Below are 6 crystals of space group Amm2 with their band gaps, as calculated in VASP 6.6.1 with r2SCAN+SOC. The crystal structures had been relaxed with r2SCAN before these calculations. The mean atomic mass is simply derived from the formula, so it does not depend on the calculations.

```
crystal	mean atomic mass (u)	band gap (eV)
AlB3N4	14	3.85
AlB3As4	45	0.71
AlB3P4	23	0.69
Sn7C	105	0.00
Pb7C	183	0.00
Ge7C	65	0.00
```

Here is a series where one element moves down its group: AlB3N4 3.85 eV, AlB3P4 0.69 eV, AlB3As4 0.71 eV. The band gap goes up at some steps and down at others. On the whole, the mean atomic mass and the band gap move in opposite directions: a higher mean atomic mass tends to come with a smaller band gap. The trend breaks for AlB3As4 and AlB3P4. AlB3As4 has a mean atomic mass of 45 u and AlB3P4 one of 23 u, yet the band gap is 0.71 eV for AlB3As4 and 0.69 eV for AlB3P4, so larger for AlB3As4. Crystals that contain boron (3 of them) have a mean band gap of 1.75 eV, compared with 0.00 eV for the others.